For this exercise we calculated the formation energy and volume per atom of 11 crystals that contain oxygen with SevenNet-l3i5, using SevenNet 0.13.0, and collected the results in the table.

```
crystal    structure  formation energy (eV/atom)  volume per atom (Å³)
LiAsO3           R-3                       −1.57                10.007
TiGeO4       P-42_1m                       −2.28                10.227
CdSiO3           R32                       −1.78                10.543
ZrSiO4        P2_1/m                       −2.89                11.092
ZrSnO4         P-4m2                       −2.39                11.927
LaScAl2O6      P-3m1                       −3.11                12.025
MgTiO3          P4mm                       −2.75                12.881
GdScO3          P3m1                       −3.40                13.001
KLiTaNbO6         C2                       −2.53                14.433
Ba2NbSnO6     P4/mmm                       −2.46                14.685
LaGdO3          P3m1                       −3.43                15.568
```

No crystal in the table exceeds LaGdO3 in volume per atom (15.568 Å³), and none falls below LiAsO3 (10.007 Å³). In most cases, the crystal with the higher formation energy has the smaller volume per atom. Ba2NbSnO6 and LaScAl2O6 go against this. The formation energy is higher for Ba2NbSnO6 (−2.46 eV/atom) than for LaScAl2O6 (−3.11 eV/atom), whereas the volume per atom of Ba2NbSnO6, 14.685 Å³, is larger than that of LaScAl2O6, 12.025 Å³. One more exception: the formation energy is higher for KLiTaNbO6 (−2.53 eV/atom) than for ZrSiO4 (−2.89 eV/atom), but the volume per atom of KLiTaNbO6, 14.433 Å³, is larger than the 11.092 Å³ found for ZrSiO4.

Not all of these crystals need be possible to make. The calculations do not settle that question, and some entries exist only on paper.